Values: mean nearest-neighbour distance and density of 17 crystals of space group Imm2, obtained from MACE-MPA-0 calculations run in MACE. Mean atomic mass comes from the formula, not from the calculations.

| crystal | mean nearest-neighbour distance (Å) | mean atomic mass (u) | density (g/cm³) |
|---|---|---|---|
| AlGa2In2N5 | 1.981 | 47 | 5.973 |
| MgCdHgTe3 | 2.852 | 120 | 5.497 |
| Al2InSbN2 | 2.188 | 53 | 5.073 |
| ZrHf4CN4 | 2.256 | 87 | 12.198 |
| HfNbGeO6 | 2.132 | 49 | 7.682 |
| CoNiMoSi6 | 2.354 | 42 | 5.143 |
| Zr2VCN2 | 2.201 | 46 | 6.621 |
| KLaSb | 3.339 | 100 | 4.673 |
| In3AsN2 | 2.270 | 75 | 6.353 |
| GeSn | 2.621 | 96 | 5.466 |
| RbLaPdO3 | 2.202 | 63 | 6.384 |
| Sc3AlN4 | 2.060 | 27 | 3.588 |
| SrTiAl2O6 | 1.922 | 29 | 4.551 |
| Ga3AsN2 | 2.072 | 52 | 5.764 |
| Ga3Bi2As | 2.594 | 117 | 6.577 |
| Al2GaAsP2 | 2.393 | 43 | 3.337 |
| Al3AsN2 | 2.016 | 31 | 3.728 |

The mean nearest-neighbour distance is largest for KLaSb, at 3.339 Å, and smallest for SrTiAl2O6, at 1.922 Å. Crystals with a higher mean atomic mass mostly have a larger mean nearest-neighbour distance as well. The trend fails for Al2InSbN2 against CoNiMoSi6. With the higher mean atomic mass (53 u against 42 u), Al2InSbN2 has the smaller mean nearest-neighbour distance (2.188 Å against 2.354 Å). In the series Al3AsN2 2.016 Å, Ga3AsN2 2.072 Å, In3AsN2 2.270 Å, one element moves down its group and the mean nearest-neighbour distance rises at each step.